In a series of LAMMPS calculations with EAM, the mean nearest-neighbour distance, Young's modulus, transverse speed of sound and Poisson's ratio were determined for 12 crystals of space group C2, and the table summarizes the outcome.

| crystal | mean nearest-neighbour distance (Å) | Young's modulus (GPa) | transverse speed of sound (km/s) | Poisson's ratio |
|---|---|---|---|---|
| W3Mo5 | 2.73 | 354.3 | 3.177 | 0.2931 |
| Co3NiCu4 | 2.50 | 168.6 | 2.697 | 0.3014 |
| CoNiCu | 2.50 | 186.4 | 2.828 | 0.3082 |
| CoCu | 2.51 | 161.4 | 2.631 | 0.3112 |
| CoNi3Pd2 | 2.58 | 130.9 | 2.212 | 0.3525 |
| FeNi2Pd2Pt | 2.61 | 149.8 | 2.100 | 0.3654 |
| Co4Ag | 2.51 | 127.6 | 2.255 | 0.3687 |
| Ag3Au2Pt | 2.82 | 103.5 | 1.549 | 0.3846 |
| AgAu2Pt3 | 2.79 | 123.4 | 1.510 | 0.4056 |
| Pd5Pt3Mo4 | 2.77 | 85.1 | 1.499 | 0.4167 |
| Pd3Pt5Mo4 | 2.76 | 94.4 | 1.488 | 0.4174 |
| Pd7PtMo4 | 2.77 | 70.6 | 1.461 | 0.4186 |

As a rule, though not without exceptions, the crystals with a larger mean nearest-neighbour distance are those with a lower transverse speed of sound. Not all crystals follow the trend, as W3Mo5 and Co4Ag show. The mean nearest-neighbour distance is larger for W3Mo5 (2.73 Å versus 2.51 Å), but the transverse speed of sound of W3Mo5, 3.177 km/s, is higher than that of Co4Ag, 2.255 km/s. Another exception is found when Ag3Au2Pt is compared with Pd3Pt5Mo4. With 2.82 Å against 2.76 Å, Ag3Au2Pt has the larger mean nearest-neighbour distance of the two, yet its transverse speed of sound is higher, namely 1.549 km/s as opposed to 1.488 km/s for Pd3Pt5Mo4.